**Films that contain nitrogen: surface energy, mean nearest-neighbour distance, band gap and ionisation energy**

The table lists the surface energy, mean nearest-neighbour distance, band gap and ionisation energy of 14 films that contain nitrogen, calculated with r2SCAN in VASP.

| crystal | crystal structure | film | surface energy (J/m²) | mean nearest-neighbour distance (Å) | band gap (eV) | ionisation energy (eV) |
|---|---|---|---|---|---|---|
| Ca2AuN(110) | Cmcm | 3.4 Å | 0.9 | 2.33 | 0.8 | 2.649 |
| Ca2BrN(11-20) | R-3m | 3.7 Å | 0.7 | 2.40 | 1.4 | 2.990 |
| YScN2(100) | P4/nmm | 10.1 Å | 2.4 | 2.20 | 0.9 | 3.062 |
| Sc3AlN4(010) | C2/m | 7.7 Å | 2.9 | 2.04 | 0.9 | 3.563 |
| Sc4InN5(010) | Immm | 9.0 Å | 1.2 | 2.22 | 1.1 | 4.000 |
| Sc3InN4(100) | I4/mmm | 6.8 Å | 1.2 | 2.22 | 1.7 | 4.085 |
| GaInAsN(11-20) | P3m1 | 7.5 Å | 0.6 | 2.07 | 0.8 | 5.288 |
| InN(11-20) | wurtzite | 5.4 Å | 1.6 | 2.10 | 0.6 | 5.322 |
| In2AsN(100) | Pmn2_1 | 7.8 Å | 0.4 | 2.23 | 1.0 | 5.322 |
| Na3PN2O6(010) | Imm2 | 5.2 Å | 0.3 | 1.60 | 2.9 | 5.378 |
| CaCN2(11-20) | R-3m | 3.7 Å | 0.6 | 1.49 | 4.0 | 5.552 |
| Al3AsPN(11-20) | P3m1 | 3.7 Å | 0.3 | 2.08 | 2.1 | 5.753 |
| AlN(110) | zinc blende | 12.4 Å | 2.5 | 1.85 | 3.3 | 5.839 |
| Ti2N2O(010) | Cc | 10.2 Å | 1.4 | 1.88 | 1.9 | 6.504 |

The largest mean nearest-neighbour distance in the table is found for Ca2BrN(11-20) (2.40 Å), the smallest for CaCN2(11-20) (1.49 Å). In general, a larger mean nearest-neighbour distance goes with a lower ionisation energy in this table, although the relation does not hold for every pair. One deviation is found for In2AsN(100) and Sc3AlN4(010). The mean nearest-neighbour distance is 2.23 Å for In2AsN(100) and 2.04 Å for Sc3AlN4(010), while the ionisation energy is 5.322 eV and 3.563 eV, so the ionisation energy of In2AsN(100) is higher despite its larger mean nearest-neighbour distance. Sc3AlN4(010) and GaInAsN(11-20) have nearly the same mean nearest-neighbour distance (2.04 Å and 2.07 Å), but clearly different values of the ionisation energy (3.563 eV and 5.288 eV).